The table lists the density and formation energy of 17 crystals that contain phosphorus, as calculated with PET-MAD-S 1.6 in UPET. The mean atomic mass is not a result of the calculations but follows directly from the formula.

| crystal | structure | density (g/cm³) | formation energy (eV/atom) | mean atomic mass (u) |
|---|---|---|---|---|
| Cu3SbP | P-6m2 | 6.1 | 0.1746 | 68.67 |
| Si5GeP8 | Pm | 2.6 | 0.0018 | 32.92 |
| Al2SbP | P4/mmm | 4.3 | -0.0140 | 51.67 |
| Zn3AsP | Cmme | 5.3 | -0.0773 | 60.41 |
| Al4In2Sb4AsP | Cm | 4.5 | -0.2739 | 77.54 |
| ScPb2PSe6 | Fm-3m | 6.3 | -0.3274 | 96.42 |
| ZnP2 | P2_1/c | 3.6 | -0.3412 | 42.44 |
| GaIn3P4 | Pmm2 | 4.6 | -0.3957 | 67.26 |
| GaIn2AsP2 | Imm2 | 4.9 | -0.4056 | 72.71 |
| Rb2K2ZnP2 | R3m | 2.5 | -0.5173 | 53.78 |
| Al2Ga2As3P | R3m | 4.2 | -0.5410 | 56.14 |
| Al4As3P | Amm2 | 3.4 | -0.6395 | 45.46 |
| Al3AsP2 | C222 | 2.8 | -0.6905 | 36.30 |
| Ba4Bi2PN | Amm2 | 5.9 | -0.8249 | 126.53 |
| Nb4AsP3 | Cm | 6.8 | -1.0277 | 67.43 |
| HfPN3 | Amm2 | 5.9 | -1.0771 | 50.30 |
| Lu2Sc2AsP3 | I4/mmm | 6.2 | -1.7369 | 75.96 |

The values in the table give no indication of a clear link between the density and the formation energy. A mean formation energy of -0.0378 eV/atom is found for the 3 crystals that contain antimony, compared with -0.6143 eV/atom for the remainder. The highest formation energy in the table is found for Cu3SbP (0.1746 eV/atom), the lowest for Lu2Sc2AsP3 (-1.7369 eV/atom).